This data set contains 9 crystals of three elements. For each, SevenNet with SevenNet-l3i5 provides the calculated elastic constant C44, maximum zone-centre phonon frequency without LO shift and elastic constant C13.

```
crystal   structure  C44 (GPa)  max. phonon at Γ, no LO shift (cm⁻¹)  C13 (GPa)
InCuSe2        R-3m       8.73                                149.92         49
La2In8Co     P4/mmm      16.31                                154.73         44
SiGe3C2    P6_3/mmc       8.44                                306.60         77
CdPtCl6         R-3      11.56                                323.02         22
GeSb2S4        R-3m       3.98                                360.70          9
RbBiO2         R-3m      22.98                                370.97         36
LaScO3         P3m1      48.11                                559.14         56
AlInO3         R-3c      86.59                                697.17         70
TiSiO4         R-3m      22.65                               1132.54         82
```

The data show a tendency for the maximum zone-centre phonon frequency without LO shift to follow the elastic constant C44, so crystals with a higher elastic constant C44 mostly show a higher maximum zone-centre phonon frequency without LO shift. La2In8Co and GeSb2S4 run against this tendency: La2In8Co has the higher elastic constant C44 (16.31 GPa against 3.98 GPa), yet its maximum zone-centre phonon frequency without LO shift is lower (154.73 cm⁻¹ against 360.70 cm⁻¹). A further exception involves LaScO3 and TiSiO4. LaScO3 has the higher elastic constant C44 (48.11 GPa against 22.65 GPa), but its maximum zone-centre phonon frequency without LO shift is lower (559.14 cm⁻¹ against 1132.54 cm⁻¹).